The table below lists the Debye temperature, Young's modulus and volume per atom of 9 crystals that contain niobium, all calculated with PET-OMat-S in UPET.

| crystal | elastic Debye temperature (K) | Young's modulus (GPa) | volume per atom (Å³) |
|---|---|---|---|
| Nb5C2N3 (C2/m) | 620.56 | 354.00 | 11.3 |
| Ta3Nb2C5 (C2/m) | 572.38 | 439.28 | 11.3 |
| Ta5NbN6 (Cm) | 545.24 | 451.26 | 11.6 |
| Nb2MnCo3 (P6_3/mmc) | 471.68 | 255.60 | 12.9 |
| TaNbAsP (Imm2) | 424.23 | 253.75 | 16.9 |
| TiNbSiGe (Cm) | 395.30 | 146.27 | 16.2 |
| Nb2Cu3 (P4/nmm) | 293.45 | 107.94 | 14.5 |
| TaNbAgMo3 (Cmm2) | 240.84 | 103.74 | 16.8 |
| NbGa12 (Im-3) | 202.10 | 45.26 | 18.0 |

The Debye temperature and the volume per atom broadly move in opposite directions. Where the Debye temperature is higher, the volume per atom is usually smaller. Comparing TaNbAsP with Nb2Cu3 shows a departure from the tendency: TaNbAsP has the higher Debye temperature (424.23 K versus 293.45 K) but the larger volume per atom (16.9 Å³ versus 14.5 Å³).